# Results of a calculation of density and mean nearest-neighbour distance for crystals of space group Cm that contain germanium

In a series of SevenNet 0.13.0 calculations with SevenNet-l3i5, the density and mean nearest-neighbour distance were determined for 7 crystals of space group Cm that contain germanium, and the table summarizes the outcome. The mean atomic mass in the table is not a result of the calculations but follows directly from the chemical formula.

| crystal | mean atomic mass (u) | density (g/cm³) | mean nearest-neighbour distance (Å) |
|---|---|---|---|
| Si9Ge | 32.5 | 2.6 | 2.3731 |
| CuAgGeS3 | 56.7 | 4.5 | 2.3033 |
| Ge13Sn | 75.9 | 5.1 | 2.5034 |
| CuAgGeSe3 | 80.2 | 5.4 | 2.4482 |
| CuAgGeTe3 | 104.5 | 5.8 | 2.6264 |
| WGeO5 | 48.1 | 6.5 | 1.8599 |
| NbWSi2Ge2 | 79.7 | 8.9 | 2.6729 |

Within the table, NbWSi2Ge2 has the largest mean nearest-neighbour distance, at 2.6729 Å, while WGeO5 has the smallest, at 1.8599 Å. A general tendency emerges from the data, in that a larger mean nearest-neighbour distance is usually found in crystals with a higher mean atomic mass.

An exception to the trend appears when CuAgGeS3 is compared with Si9Ge. The mean atomic mass of CuAgGeS3, 56.7 u, is higher than that of Si9Ge, 32.5 u, and still its mean nearest-neighbour distance is smaller, 2.3033 Å against 2.3731 Å. Along the series CuAgGeS3 2.3033 Å, CuAgGeSe3 2.4482 Å, CuAgGeTe3 2.6264 Å, in which a single element is replaced by the next heavier member of its group, the mean nearest-neighbour distance rises at every step.

These results say nothing about whether all of the crystals can be made, and some of them have so far existed only on paper.